This page collects the density and volume per atom of 10 crystals of space group P4/mmm that contain nitrogen, as calculated with PBE in the unnamed code. The mean atomic mass depends only on the formula, so it is not an outcome of the calculations.

| crystal | density (g/cm³) | mean atomic mass (u) | volume per atom (Å³) |
|---|---|---|---|
| Hf3AlN4 | 11.5 | 77 | 11.2 |
| HfN | 9.9 | 96 | 16.1 |
| GaIn3Sb2N2 | 5.3 | 86 | 27.0 |
| Y2TaN3 | 5.2 | 67 | 21.4 |
| Mg3Sn3N | 4.9 | 63 | 21.4 |
| Ga3Bi2N3 | 4.6 | 84 | 30.1 |
| Ca2Ge3N | 3.5 | 52 | 24.8 |
| Ca2Ge2N | 2.8 | 48 | 28.0 |
| Rb3N2 | 2.1 | 57 | 44.0 |
| Na3Zn2N | 1.9 | 36 | 30.9 |

- The volume per atom ranges from 11.2 Å³ for Hf3AlN4 up to 44.0 Å³ for Rb3N2.
- Broadly speaking, crystals whose density is higher mostly have a smaller volume per atom.
- One exception is GaIn3Sb2N2 against Mg3Sn3N: GaIn3Sb2N2 has the higher density (5.3 g/cm³ against 4.9 g/cm³), yet its volume per atom is larger, at 27.0 Å³ compared with 21.4 Å³.
- Although GaIn3Sb2N2 has the larger volume per atom, it is the denser of the two because its atoms are heavier on average (86 u against 63 u for Mg3Sn3N).